## Calculated work function and density of states near the Fermi level of films with (100) faces

In Quantum ESPRESSO 7.5, with PBE, the work function and density of states near the Fermi level were calculated for 9 films with (100) faces, and the table reports the results.

```
crystal       crystal structure    film  work function (eV)  DOS within 0.2 eV of the Fermi level (states/eV per atom)
CrO2(100)              P4_2/mnm   8.9 Å                6.09                                                       0.38
TaNbSe8(100)               P422  12.0 Å                5.20                                                       0.42
NbWSi4(100)                C2/m  16.1 Å                4.28                                                       0.45
PtGe(100)                  Pnma   8.7 Å                4.80                                                       0.45
ZrPtSi2(100)             Pmn2_1   6.1 Å                4.27                                                       0.51
CuS2(100)                  Pnnm   7.1 Å                5.12                                                       0.63
Rh2SiGe(100)             Pmn2_1   4.8 Å                4.78                                                       0.78
TiMo(100)                  Cmmm   4.8 Å                3.52                                                       1.38
VW(100)                    Cmmm   6.2 Å                4.00                                                       1.91
```

Crystals with a higher density of states near the Fermi level mostly have a smaller work function. An exception is CuS2(100) against NbWSi4(100): CuS2(100) has the higher density of states near the Fermi level of the two (0.63 states/eV per atom against 0.45 states/eV per atom), yet its work function of 5.12 eV is larger than that of NbWSi4(100) (4.28 eV). Of all entries, VW(100) shows the highest density of states near the Fermi level and CrO2(100) the lowest, with 1.91 states/eV per atom and 0.38 states/eV per atom respectively.